## Elastic constant C12, formation energy and elastic constant C44 of crystals of three elements

Each row holds one of 6 crystals of three elements, together with its elastic constant C12, formation energy and elastic constant C44. The values come from MACE-MPA-0 calculations run in MACE.

| crystal | C12 (GPa) | formation energy (eV/atom) | C44 (GPa) |
|---|---|---|---|
| GeSn2Pb2 (R3m) | 25.9 | 0.168 | 7.18 |
| Ir4SiGe3 (I4mm) | 124.3 | −0.193 | 39.75 |
| AuPd2Sn (P-6m2) | 74.5 | −0.202 | 49.35 |
| Cu3SbS4 (P-43m) | 56.1 | −0.231 | 25.18 |
| TiNiSi (half-Heusler) | 102.5 | −0.709 | 79.65 |
| HfSnO3 (cubic perovskite) | 91.6 | −2.592 | 52.79 |

The highest formation energy in the table belongs to GeSn2Pb2, at 0.168 eV/atom, and the lowest to HfSnO3, at −2.592 eV/atom. On the whole, formation energy and elastic constant C44 move in opposite directions: where the formation energy is higher, the elastic constant C44 tends to be lower. Not every pair follows this. Ir4SiGe3 has a higher formation energy than Cu3SbS4, −0.193 eV/atom against −0.231 eV/atom, yet its elastic constant C44 is higher: 39.75 GPa against 25.18 GPa.